Calculated density of states near the Fermi level, Fermi velocity and degree of spin polarisation near the Fermi level for 8 crystals with the Heusler structure follow. Method: r2SCAN, program: GPAW 26.7.0. Geometry came from a prior PBE relaxation. The mean atomic mass column comes from the chemical formula, not from the calculations.

| crystal | DOS within 0.2 eV of the Fermi level (states/eV per atom) | mean atomic mass (u) | mean Fermi velocity (×10⁵ m/s) | degree of spin polarisation (%) |
|---|---|---|---|---|
| MnGaCo2 | 0.7 | 60.63 | 2.42 | 0.7 |
| NbMn2Al | 0.6 | 57.44 | 2.98 | 36.3 |
| Zn2RhRu | 1.2 | 83.69 | 3.35 | 67.8 |
| MnGaNi2 | 0.7 | 60.51 | 4.12 | 50.7 |
| MnTlNi2 | 0.7 | 94.18 | 4.25 | 50.0 |
| MnInNi2 | 0.7 | 71.79 | 4.30 | 52.1 |
| MnCo2Ge | 0.3 | 61.36 | 5.29 | 76.5 |
| MnCo2Si | 0.3 | 50.22 | 5.61 | 98.6 |

Of all entries, MnCo2Si shows the highest degree of spin polarisation near the Fermi level (98.6 %) and MnGaCo2 the lowest (0.7 %). As a rule, the Fermi velocity is higher in crystals whose degree of spin polarisation near the Fermi level is higher. Zn2RhRu and MnTlNi2 break the pattern. Degree of spin polarisation near the Fermi level: 67.8 % for Zn2RhRu, 50.0 % for MnTlNi2. Fermi velocity: 3.35 ×10⁵ m/s for Zn2RhRu, 4.25 ×10⁵ m/s for MnTlNi2, so the Fermi velocity of Zn2RhRu is lower.